This file holds effective electron mass and formation energy for 14 crystals that contain gallium. The values come from r2SCAN calculations run in GPAW 26.7.0.

```
crystal	structure	electron mass (mₑ)	formation energy (eV/atom)
ScGaO3	R32	0.476	-2.911
Ca2GaCuSe4	I-42m	0.212	-1.200
AlGa3Cd2S8	C2	0.245	-0.941
AgGaS2	I-42d	0.175	-0.643
Ga3AlAs4	P-43m	0.078	-0.500
Al3Ga3SbAs5	Cm	0.122	-0.474
Al3GaIn2SbAs5	Cm	0.085	-0.453
Al2Ga2SbAs2P	Amm2	0.153	-0.443
AlGa2SbP2	I-4m2	0.142	-0.440
Ga3Ru	P4_2/mnm	0.672	-0.435
Ga2In2AsP3	Pm	0.092	-0.410
Ga4Ge2SeS	I-4	0.068	-0.371
Al2GaIn2Sb5	Cm	0.052	-0.254
AlGa5Sb6	C222	0.039	-0.252
```

The table shows a trend. Where the effective electron mass is larger, the formation energy is mostly lower. Ga3Ru is an exception. Its effective electron mass is larger than that of Ga3AlAs4 (0.672 mₑ against 0.078 mₑ). Yet its formation energy is higher: -0.435 eV/atom against -0.500 eV/atom. AlGa5Sb6 has the highest formation energy in the table, -0.252 eV/atom. ScGaO3 has the lowest formation energy, -2.911 eV/atom.